### Crystals that contain antimony and their calculated transverse speed of sound, density and Poisson's ratio

The table below lists the transverse speed of sound, density and Poisson's ratio of 9 crystals that contain antimony, as calculated with PET-OMat-S+D3(BJ) in UPET. The mean atomic mass is given for reference. It is determined by the formula rather than by the calculations.

```
crystal               mean atomic mass (u)  transverse speed of sound (km/s)  density (g/cm³)  Poisson's ratio
Co2SbAsS2 (P2_1)                        63                             3.579            6.977             0.23
Al6SbAs3P2 (Cm)                         48                             3.332            3.459             0.28
AlIn3Sb2P2 (Amm2)                       85                             2.279            4.926             0.29
AlGaInSb2As (Pm)                        88                             2.266            5.100             0.28
Mg2Ge2Sb3As (C2)                        79                             2.051            4.490             0.31
KHgSb (P6_3/mmc)                       120                             1.588            5.941             0.25
Cs5Sr2Bi2Sb (I4mm)                     138                             1.315            4.641             0.27
Ga5Sb3AsP (P1)                          82                             2.557            5.313             0.25
Ga4In4Sb4As3P (P3m1)                    93                             2.190            5.430             0.29
```

- On the whole, crystals with a higher mean atomic mass have a lower transverse speed of sound.
- The tendency does not hold in every case. Compare AlIn3Sb2P2 and Mg2Ge2Sb3As: the former has the higher mean atomic mass (85 u against 79 u), but its transverse speed of sound is higher (2.279 km/s against 2.051 km/s).
- If we separate the 6 crystals that contain arsenic from the rest, we find a mean transverse speed of sound of 2.663 km/s for them and of 1.727 km/s for the others.